Calculated mean nearest-neighbour distance and density of states near the Fermi level of films that contain tantalum

Listed below are 17 films that contain tantalum together with their mean nearest-neighbour distance and density of states near the Fermi level. These values were obtained from PBE calculations in the unnamed code.

| crystal | crystal structure | film | mean nearest-neighbour distance (Å) | DOS within 0.2 eV of the Fermi level (states/eV per atom) |
|---|---|---|---|---|
| TiTaN2(10-10) | P-3m1 | 10.2 Å | 2.125 | 0.493 |
| TaNbAsP(100) | Imm2 | 10.1 Å | 2.509 | 0.561 |
| TaWMo2(010) | Cmm2 | 6.8 Å | 2.719 | 0.961 |
| TaNbCN(11-20) | R3m | 7.9 Å | 2.096 | 0.403 |
| Ta2NbO6(10-10) | P-3m1 | 12.6 Å | 1.981 | 0.293 |
| TaNi4Si2Ge(010) | – | 12 Å, Ta at the surface | 2.337 | 0.609 |
| TaVC2(110) | P4/mmm | 10.9 Å | 2.103 | 0.545 |
| TaNb5N6(10-10) | P-62m | 13.3 Å | 2.184 | 0.404 |
| TaWN2(100) | Imm2 | 4.4 Å | 2.104 | 0.910 |
| ZrTaN2(11-20) | P-6m2 | 7.7 Å | 2.123 | 0.596 |
| Ta4NbC5(100) | C2/m | 4.6 Å | 2.057 | 0.461 |
| ZrTa2N3(10-10) | P-62m | 18.3 Å | 2.114 | 0.353 |
| Zr3Ta2C5(100) | R-3m | 8.4 Å | 2.142 | 0.530 |
| Ta3Nb3P2C4(10-10) | – | 8 Å, P at the surface | 2.260 | 0.617 |
| ZrTi2TaSi4(010) | – | 14 Å, Ta at the surface | 2.518 | 0.566 |
| TaW2(10-10) | CdI2 type | 7.9 Å | 2.617 | 0.989 |
| ZrTaIr2Si2(100) | Pmn2_1 | 3.9 Å | 2.501 | 0.705 |

The largest mean nearest-neighbour distance in the table belongs to TaWMo2(010) (2.719 Å). The smallest belongs to Ta2NbO6(10-10) (1.981 Å). The data indicate that density of states near the Fermi level and mean nearest-neighbour distance tend to increase together. A higher density of states near the Fermi level is mostly accompanied by a larger mean nearest-neighbour distance. One exception is TaWN2(100), compared with TaNbAsP(100). Although the density of states near the Fermi level of TaWN2(100) is higher (0.910 states/eV per atom against 0.561 states/eV per atom), its mean nearest-neighbour distance (2.104 Å) is smaller than that of TaNbAsP(100) (2.509 Å).